The table lists work function, mean nearest-neighbour distance and density of states near the Fermi level for 8 films with (111) faces, calculated with PBE in GPAW 26.7.0.

```
crystal,crystal structure,film,work function (eV),mean nearest-neighbour distance (Å),DOS within 0.2 eV of the Fermi level (states/eV per atom)
Ti2Co3Si4(111),–,"9 Å, Ti at the surface",2.91,2.3110,0.9
Ni3As4P2(111),–,"10 Å, P at the surface",5.01,2.4894,0.4
Cu(111),fcc,16.8 Å,4.76,2.5631,0.3
Mo(111),–,"13 Å, Mo at the surface",3.97,2.6194,0.9
PtRu(111),–,"9 Å, Ru at the surface",5.29,2.6758,1.7
ZnPt3(111),Cu3Au type,9.1 Å,5.18,2.7365,1.0
LuGa3(111),Cu3Au type,9.8 Å,4.06,2.9149,0.4
CeSn3(111),–,"8 Å, Ce at the surface",3.87,3.2754,2.0
```

Between mean nearest-neighbour distance and work function there is no evident correlation here. The largest work function in the table belongs to PtRu(111) (5.29 eV), the smallest work function to Ti2Co3Si4(111) (2.91 eV).